## Band gaps for a set of crystals of space group C2

The table below lists the band gaps of 16 crystals of space group C2, calculated with r2SCAN in Quantum ESPRESSO 7.5. Before these calculations, all structures were relaxed using PBEsol. Mean atomic masses were derived from the formulas, not obtained from the calculations.

| crystal | band gap (eV) | mean atomic mass (u) |
|---|---|---|
| Li4C2SO5 | 4.191 | 13.7 |
| CO2 | 8.326 | 14.7 |
| SiC2O6 | 7.740 | 16.5 |
| Si2CO6 | 6.872 | 18.2 |
| NaCuH2O2 | 0.000 | 20.1 |
| TiSi2O6 | 4.926 | 22.2 |
| KCuH2O2 | 2.606 | 22.8 |
| TiSiO4 | 4.548 | 23.3 |
| TiO2 | 4.232 | 26.6 |
| YScSi2O7 | 5.454 | 27.5 |
| Sc4N3F3 | 2.278 | 27.9 |
| MgZn5O6 | 1.588 | 37.3 |
| Y4N3F3 | 2.043 | 45.5 |
| MgZn2Cd3O6 | 0.702 | 49.0 |
| CsRbLa2Si8 | 0.000 | 60.1 |
| CsCdI2Br | 1.866 | 115.8 |

Band gap and mean atomic mass tend to move in opposite directions here, with some exceptions. One exception: Sc4N3F3 has the larger band gap (2.278 eV against 0.000 eV for NaCuH2O2), yet its mean atomic mass (27.9 u) is higher than that of NaCuH2O2 (20.1 u). Mean band gap: 6.782 eV for the 4 crystals that contain carbon, 2.520 eV for all others.